Comparison of crystals of space group Cm that contain sulfur by Young's modulus, maximum zone-centre phonon frequency without LO shift and bulk modulus

For 11 crystals of space group Cm that contain sulfur, the Young's modulus, maximum zone-centre phonon frequency without LO shift and bulk modulus given below were calculated with PET-OMat-S in UPET.

```json
[
  {"crystal": "Cd5HgTe5S", "Young's modulus (GPa)": 35, "max. phonon at Γ, no LO shift (cm⁻¹)": 227.37, "bulk modulus (GPa)": 36.34},
  {"crystal": "Mg6Te5S", "Young's modulus (GPa)": 34, "max. phonon at Γ, no LO shift (cm⁻¹)": 313.85, "bulk modulus (GPa)": 36.14},
  {"crystal": "Mg3Cd3SeS5", "Young's modulus (GPa)": 48, "max. phonon at Γ, no LO shift (cm⁻¹)": 347.77, "bulk modulus (GPa)": 51.90},
  {"crystal": "MgCdSeS", "Young's modulus (GPa)": 45, "max. phonon at Γ, no LO shift (cm⁻¹)": 329.68, "bulk modulus (GPa)": 48.99},
  {"crystal": "Be3Cd3SeS5", "Young's modulus (GPa)": 71, "max. phonon at Γ, no LO shift (cm⁻¹)": 567.92, "bulk modulus (GPa)": 63.76},
  {"crystal": "Mg3HgSe2S2", "Young's modulus (GPa)": 44, "max. phonon at Γ, no LO shift (cm⁻¹)": 313.83, "bulk modulus (GPa)": 48.21},
  {"crystal": "Ti2NiSe2S2", "Young's modulus (GPa)": 115, "max. phonon at Γ, no LO shift (cm⁻¹)": 347.66, "bulk modulus (GPa)": 80.01},
  {"crystal": "Cd6TeSe2S3", "Young's modulus (GPa)": 42, "max. phonon at Γ, no LO shift (cm⁻¹)": 268.13, "bulk modulus (GPa)": 46.37},
  {"crystal": "Mg2ZnHgS4", "Young's modulus (GPa)": 56, "max. phonon at Γ, no LO shift (cm⁻¹)": 346.74, "bulk modulus (GPa)": 55.79},
  {"crystal": "Zn3PbTe2SeS", "Young's modulus (GPa)": 35, "max. phonon at Γ, no LO shift (cm⁻¹)": 277.44, "bulk modulus (GPa)": 36.12},
  {"crystal": "GaMo4Se4S4", "Young's modulus (GPa)": 116, "max. phonon at Γ, no LO shift (cm⁻¹)": 435.80, "bulk modulus (GPa)": 83.63}
]
```

The lowest maximum zone-centre phonon frequency without LO shift, 227.37 cm⁻¹, belongs to Cd5HgTe5S, and the highest, 567.92 cm⁻¹, to Be3Cd3SeS5. Ordered by bulk modulus, the crystals fall roughly into the same order of maximum zone-centre phonon frequency without LO shift. The trend does not hold for Cd5HgTe5S relative to Zn3PbTe2SeS. The bulk modulus is higher for Cd5HgTe5S (36.34 GPa) than for Zn3PbTe2SeS (36.12 GPa), while the maximum zone-centre phonon frequency without LO shift is lower for Cd5HgTe5S (227.37 cm⁻¹) than for Zn3PbTe2SeS (277.44 cm⁻¹). Comparing Cd6TeSe2S3 with Mg6Te5S gives a further deviation, since Cd6TeSe2S3 combines the higher bulk modulus (46.37 GPa, against 36.14 GPa for Mg6Te5S) with the lower maximum zone-centre phonon frequency without LO shift (268.13 cm⁻¹, against 313.85 cm⁻¹). Of the crystals listed, 4 contain tellurium. Their maximum zone-centre phonon frequency without LO shift averages 271.70 cm⁻¹, that of the others 384.20 cm⁻¹.